Computed density and mean nearest-neighbour distance of selected crystals with the fcc structure

Table contents: density and mean nearest-neighbour distance of 12 crystals with the fcc structure, from SevenNet-0 calculations performed with SevenNet.

<table>
<tr><th>crystal</th><th>density (g/cm³)</th><th>mean nearest-neighbour distance (Å)</th></tr>
<tr><td>Mo</td><td>9.848</td><td>2.839</td></tr>
<tr><td>Ga</td><td>6.126</td><td>2.990</td></tr>
<tr><td>Li</td><td>0.572</td><td>3.055</td></tr>
<tr><td>Cd</td><td>8.238</td><td>3.176</td></tr>
<tr><td>Zr</td><td>6.452</td><td>3.214</td></tr>
<tr><td>Sb</td><td>7.338</td><td>3.390</td></tr>
<tr><td>Sn</td><td>7.048</td><td>3.407</td></tr>
<tr><td>Bi</td><td>10.981</td><td>3.549</td></tr>
<tr><td>Pb</td><td>10.759</td><td>3.563</td></tr>
<tr><td>La</td><td>6.220</td><td>3.743</td></tr>
<tr><td>Sr</td><td>2.651</td><td>4.266</td></tr>
<tr><td>K</td><td>0.866</td><td>4.732</td></tr>
</table>

The data give no consistent trend linking density to mean nearest-neighbour distance. K has the largest mean nearest-neighbour distance in the table (4.732 Å), and Mo has the smallest mean nearest-neighbour distance (2.839 Å).